### Calculated degree of spin polarisation near the Fermi level, maximum atomic spin moment and density of states near the Fermi level of crystals that contain oxygen

Calculations with PBEsol in VASP gave the degree of spin polarisation near the Fermi level, maximum atomic spin moment and density of states near the Fermi level of the 7 crystals that contain oxygen shown below. The mean atomic mass follows directly from each formula and is not a calculated quantity.

```
crystal            degree of spin polarisation (%)  mean atomic mass (u)  max. spin moment of an atom (μB)  DOS within 0.2 eV of the Fermi level (states/eV per atom)
Ga2NiO4 (I4/mmm)                              3.05                 37.45                              0.27                                                      0.324
RuPbTeO3 (Amm2)                               1.87                 80.64                              0.57                                                      0.547
Ti2O3 (R3m)                                  15.82                 28.75                              0.64                                                      0.620
RuPbO3 (Imma)                                21.06                 71.25                              0.65                                                      0.742
HfRuPb2O6 (I4/m)                             84.90                 79.00                              1.35                                                      0.302
Pr2TiCoO6 (Fm-3m)                            83.49                 48.46                              2.06                                                      1.917
MgCdCo2O4 (R3m)                              77.33                 39.82                              2.46                                                      0.562
```

The maximum atomic spin moment ranges from 0.27 μB for Ga2NiO4 to 2.46 μB for MgCdCo2O4. The degree of spin polarisation near the Fermi level and the maximum atomic spin moment broadly increase together across the table. The trend does not hold for HfRuPb2O6 against MgCdCo2O4. Although HfRuPb2O6 has a higher degree of spin polarisation near the Fermi level, 84.90 % compared with 77.33 %, its maximum atomic spin moment of 1.35 μB is smaller than the 2.46 μB of MgCdCo2O4.